**Sheets that contain tin: calculated ionisation energy and minimum direct gap**

The following table gives calculated values of ionisation energy and minimum direct gap for 17 sheets that contain tin. The calculations were carried out in GPAW 26.7.0 at the LDA level. The crystal structures were taken from an earlier relaxation with rev-vdW-DF2.

```
crystal             form  ionisation energy (eV)  minimum direct gap (eV)
SnTe            2 layers                   4.337                      0.3
Sn4TeSe2S       2 layers                   4.360                      0.5
GeSnTe2     single layer                   4.679                      0.8
GeSnTeSe        4 layers                   4.901                      0.6
Ge3SnSe4        2 layers                   4.905                      1.0
GeSnBi4Te8  single layer                   4.996                      1.0
HfSnO3          2 layers                   5.199                      3.3
SnAsSe3     single layer                   5.315                      0.7
PtSnP2Se6       2 layers                   5.596                      0.8
PtSnSe2S2       2 layers                   5.652                      0.9
GeSnPCl     single layer                   5.652                      1.4
SnO         single layer                   5.667                      2.8
CdSnP2S6        2 layers                   5.688                      1.7
SnPS3           2 layers                   5.732                      1.6
GeSnO2      single layer                   5.781                      2.1
PtSn3Se8        2 layers                   6.008                      0.8
BaSn2PbF8       2 layers                   6.172                      3.9
```

The minimum direct gap of BaSn2PbF8, 3.9 eV, is the largest in the set, whereas that of SnTe, 0.3 eV, is the smallest. On the whole, the ionisation energy is higher where the minimum direct gap is larger, even if not every pair of crystals follows this pattern. An exception to the trend appears when HfSnO3 is compared with PtSn3Se8. The minimum direct gap of HfSnO3, 3.3 eV, is larger than that of PtSn3Se8, 0.8 eV, and still its ionisation energy is lower, 5.199 eV against 6.008 eV. Averaged over the 3 crystals that contain oxygen, the minimum direct gap comes to 2.7 eV, compared with 1.1 eV for the others.